### Computed density and lattice parameter a of selected crystals with the zinc-blende structure

This table gives the density and lattice parameter a of 7 crystals with the zinc-blende structure, as obtained from LAK calculations carried out in VASP.

```
crystal	density (g/cm³)	a (Å)
BN	3.45	3.63
GaSb	5.19	6.26
TiSe	4.30	5.81
CdTe	5.30	6.70
BAs	5.05	4.83
ZnSe	5.04	5.75
ZnS	3.98	5.46
```

Looking down the table, one sees that the lattice parameter a mostly follows the density: crystals with a higher density usually have a larger lattice parameter a. BAs is an exception to this trend: its density is higher than that of TiSe (5.05 g/cm³ against 4.30 g/cm³), yet its lattice parameter a is smaller (4.83 Å against 5.81 Å). The lattice parameter a ranges from 3.63 Å for BN to 6.70 Å for CdTe.